Crystals of space group Pmmn: volume per atom and minimum optical phonon frequency

Each row of the table belongs to one of 15 crystals of space group Pmmn and gives volume per atom and minimum optical phonon frequency, calculated with PET-OMat-S in UPET.

```
crystal	volume per atom (Å³)	min. optical phonon at Γ (cm⁻¹)
SnPbTeS	30.0	-42.2
Ni3Pd	12.0	102.1
TiNiSi2	13.6	128.3
Ni3Ru	11.6	134.1
ZrTiC2	11.7	186.1
Al5Cu	15.7	-29.3
ZrTiSi2	16.7	43.7
TaVNi4	12.4	93.7
NiSi	11.6	183.8
ScInN2	12.3	109.0
Ti2SiC	13.3	-131.3
ZrTiGe2	17.9	-26.3
Co3Ag	12.7	83.1
NiPdSi2	13.1	88.2
CoSi	11.2	161.9
```

In most cases, the minimum optical phonon frequency is lower where the volume per atom is larger. TiNiSi2 runs against this: its volume per atom is larger than that of TaVNi4 (13.6 Å³ against 12.4 Å³), yet its minimum optical phonon frequency, 128.3 cm⁻¹, is higher than the 93.7 cm⁻¹ of TaVNi4. The volume per atom is largest for SnPbTeS (30.0 Å³) and smallest for CoSi (11.2 Å³). In the phonon table, a negative frequency stands for an imaginary one. Any such entry means that the structure is not stable in this form.